For 16 crystals of space group P6/mmm, the density and volume per atom were computed with PBE in VASP 6.6.1, and the results appear in the table. The average atomic mass came from the formula alone, not from the calculations.

| crystal | density (g/cm³) | mean atomic mass (u) | volume per atom (Å³) |
|---|---|---|---|
| ZnC4 | 3.1 | 22.7 | 12.3 |
| Rh2N | 9.4 | 73.3 | 12.9 |
| Be3Tl | 6.7 | 57.9 | 14.3 |
| TaAl5 | 5.2 | 52.6 | 16.8 |
| CuPt6 | 17.2 | 176.3 | 17.0 |
| Hg2O | 11.7 | 139.1 | 19.7 |
| GaAs2 | 6.1 | 73.2 | 19.8 |
| Hf3TiN3 | 7.3 | 89.3 | 20.3 |
| BiSb3O2 | 8.1 | 101.0 | 20.8 |
| MoSn | 8.4 | 107.3 | 21.2 |
| Be2SbCl | 3.2 | 43.8 | 23.0 |
| RbRe2 | 8.4 | 152.6 | 30.3 |
| Na2Sc | 1.6 | 30.3 | 30.5 |
| Ca3Sn2N | 3.1 | 61.9 | 33.6 |
| Ta3I2 | 6.9 | 159.3 | 38.4 |
| SiSe3 | 2.8 | 66.2 | 39.0 |

The density ranged from 1.6 g/cm³ for Na2Sc to 17.2 g/cm³ for CuPt6. Broadly, the crystals with the higher densities were also those with the higher mean atomic masses. The tendency did not hold for Rh2N and Ta3I2. Although Rh2N had the higher density, 9.4 g/cm³ against 6.9 g/cm³, its mean atomic mass was lower (73.3 u against 159.3 u). Ta3I2 was less dense than Rh2N even though its atoms were heavier. The reason was space: each atom took up 38.4 Å³, against 12.9 Å³ in Rh2N. Since density is the mean atomic mass divided by the volume per atom, the extra room more than offset the extra mass.